**On the band gap, electron affinity and surface energy of films that contain caesium**

The table lists the band gap, electron affinity and surface energy of 18 films that contain caesium, calculated with PBE in VASP.

```
crystal,crystal structure,film,band gap (eV),electron affinity (eV),surface energy (J/m²)
CsNaF2(11-20),R-3m,7.6 Å,4.7,0.951,0.1
CsK3Cl4(11-20),R-3m,4.6 Å,4.5,1.427,0.2
CsAlBr4(001),Pnma,10.3 Å,4.3,2.661,0.0
Cs3K2Cl5(110),P4/mmm,11.5 Å,4.2,1.151,0.1
Cs2IF(11-20),R-3m,4.8 Å,3.6,1.543,0.0
Cs2CdCl4(100),I4/mmm,5.4 Å,3.5,2.583,0.1
CsKBr2(11-20),R-3m,7.4 Å,3.5,1.704,0.2
CsTlBrCl(110),P4mm,13.7 Å,3.3,1.841,0.1
CsCdBr3(10-10),P6_3/mmc,20.5 Å,3.0,2.857,0.1
CsRbGa2S4(100),C2,7.1 Å,2.9,1.794,0.1
CsAgCl2(001),Cmcm,8.7 Å,2.7,2.749,0.1
CsKSnCl6(110),F-43m,11.1 Å,2.7,4.554,0.1
Cs2SnCl6(100),Fm-3m,15.2 Å,2.7,4.513,0.1
Cs2GaAgCl6(11-20),P-3m1,7.4 Å,2.5,3.073,0.1
CsI3(001),Pnma,10.5 Å,2.0,4.072,0.1
Cs2Rb2Se3S3(010),Cm,11.9 Å,1.1,3.344,0.2
Cs2SnI6(111),Fm-3m,13.9 Å,0.5,5.229,0.0
Cs6InAs3(010),P2_1/m,6.5 Å,0.3,1.606,0.1
```

Crystals with a larger band gap mostly had a smaller electron affinity. One exception was CsCdBr3(10-10): its band gap was larger than that of Cs6InAs3(010) (3.0 eV against 0.3 eV), yet its electron affinity was larger (2.857 eV against 1.606 eV). CsAlBr4(001) and CsKBr2(11-20) likewise departed from the tendency. With 4.3 eV, CsAlBr4(001) had a larger band gap than CsKBr2(11-20), which had 3.5 eV, but the electron affinity of CsAlBr4(001) (2.661 eV) was larger than that of CsKBr2(11-20) (1.704 eV). For band gap, the extremes were CsNaF2(11-20) at 4.7 eV and Cs6InAs3(010) at 0.3 eV.